**Formation energies of crystals of space group C2/m**

The table below lists the formation energies of 17 crystals of space group C2/m, calculated with PBE in Quantum ESPRESSO. The mean atomic mass column was taken from the formula, not from the calculations.

| crystal | formation energy (eV/atom) | mean atomic mass (u) |
|---|---|---|
| TiV2CrO8 | −2.41 | 27 |
| Li2Cu3F6 | −1.73 | 29 |
| Sc2Al3InN6 | −0.97 | 31 |
| YAlO3 | −3.11 | 33 |
| Y3Sc4N7 | −1.79 | 39 |
| V5WN6 | −0.95 | 44 |
| ScIn3Cu4O8 | −1.43 | 48 |
| HfTiO4 | −3.24 | 48 |
| Ta2NbWO8 | −2.35 | 64 |
| Nb3AlCo8 | −0.22 | 65 |
| TiAg | 0.07 | 78 |
| GaAuS2 | −0.17 | 83 |
| NaAg4Br5 | −0.64 | 85 |
| Hf3Ta2NbC6 | −0.86 | 89 |
| GaIn5Sb6 | 0.02 | 115 |
| Pb5TeS4 | −0.51 | 129 |
| PdPt | −0.02 | 151 |

The upper end of the formation energy range was 0.07 eV/atom, for TiAg. The lower end was −3.24 eV/atom, for HfTiO4. Crystals with a higher mean atomic mass generally had a higher formation energy as well. HfTiO4 and Li2Cu3F6 went against this trend. HfTiO4 had the higher mean atomic mass of the two (48 u against 29 u), yet its formation energy was lower: −3.24 eV/atom against −1.73 eV/atom. A pair with almost equal mean atomic mass but distinct formation energy was Ta2NbWO8 and Nb3AlCo8: 64 u and 65 u, against −2.35 eV/atom and −0.22 eV/atom.

It was not determined here whether each crystal could actually be produced. Some existed only as calculated structures.